# Calculated mean nearest-neighbour distance and density of crystals that contain tin

Calculations with vdW-DF3-opt2 in Quantum ESPRESSO 7.5 provided the mean nearest-neighbour distance and density of 13 crystals that contain tin, which are summarized in the table below. Unlike the other columns, the mean atomic mass is taken from the formula and not from the calculations.

```
crystal            mean nearest-neighbour distance (Å)  mean atomic mass (u)  density (g/cm³)
Sr2TiSnO6 (I4/m)                                 2.099                 43.78              5.7
Cu2ZnSnS4 (I-42m)                                2.321                 54.93              4.6
BeAg2SnS4 (I-42m)                                2.267                 58.96              4.7
SnS2 (P4_2/nmc)                                  2.440                 60.94              4.0
Ca3SnSe4 (Pm-3m)                                 2.959                 69.35              4.4
Cu2HgSnS4 (I-42m)                                2.357                 71.83              5.6
SnSe2 (CdI2 type)                                2.744                 92.22              5.9
SnTeS (P4_2mc)                                   2.597                 92.79              5.1
AgSn4 (Ccce)                                     2.890                116.54              7.5
AgAuSn8 (C222)                                   2.889                125.45              8.1
AuSn4 (Ccce)                                     2.888                134.36              8.7
AgAu2Sn (P4/mmm)                                 2.874                155.13             13.4
Au5Sn (R32)                                      2.922                183.93             16.6
```

Among these crystals, Ca3SnSe4 has the largest mean nearest-neighbour distance (2.959 Å), while Sr2TiSnO6 has the smallest (2.099 Å). There is a general tendency for the mean atomic mass to be higher in crystals whose mean nearest-neighbour distance is larger. Against this trend, Ca3SnSe4 has a larger mean nearest-neighbour distance than AgAu2Sn (2.959 Å versus 2.874 Å), and still the mean atomic mass of Ca3SnSe4 is lower: 69.35 u against 155.13 u. A similar mean nearest-neighbour distance does not imply a similar mean atomic mass here. For AgSn4 the mean nearest-neighbour distance is 2.890 Å and the mean atomic mass 116.54 u, for Au5Sn the mean nearest-neighbour distance is 2.922 Å and the mean atomic mass 183.93 u.